Crystals that contain nitrogen and their c-axis product of resistivity and mean free path, elastic constant C12 and maximum zone-centre phonon frequency without LO shift

We calculated c-axis product of resistivity and mean free path, elastic constant C12 and maximum zone-centre phonon frequency without LO shift for 9 crystals that contain nitrogen with r2SCAN, using the unnamed plane-wave code, and put the results in the table below.

| crystal | c-axis product of resistivity and mean free path (×10⁻¹⁶ Ω m²) | C12 (GPa) | max. phonon at Γ, no LO shift (cm⁻¹) |
|---|---|---|---|
| TaN (NiAs type) | 16.62 | 240.7 | 683.2 |
| Ta2WN3 (P-62m) | 8.95 | 266.2 | 666.2 |
| Ta2WN3 (P-6) | 17.48 | 264.7 | 664.6 |
| TiNb2CN2 (P-6m2) | 12.21 | 188.7 | 650.6 |
| Ti2N (rutile) | 7.40 | 214.4 | 642.7 |
| Zr2HfC2N (P3m1) | 27.50 | 121.1 | 639.7 |
| VWN2 (P-6m2) | 7.13 | 176.1 | 633.2 |
| Zr2MoC2N (P3m1) | 33.42 | 147.1 | 608.6 |
| VN (WC type) | 79.63 | 200.6 | 601.5 |

The highest maximum zone-centre phonon frequency without LO shift in the table belongs to TaN, at 683.2 cm⁻¹, and the lowest to VN, at 601.5 cm⁻¹. There's a general trend here: the higher the maximum zone-centre phonon frequency without LO shift, the higher the elastic constant C12, more or less. One exception is Zr2HfC2N against VN: Zr2HfC2N has the higher maximum zone-centre phonon frequency without LO shift (639.7 cm⁻¹ versus 601.5 cm⁻¹), but its elastic constant C12 is lower, 121.1 GPa versus 200.6 GPa. Averaged over the 3 crystals that contain tantalum, maximum zone-centre phonon frequency without LO shift comes to 671.3 cm⁻¹. For all the others it's 629.4 cm⁻¹.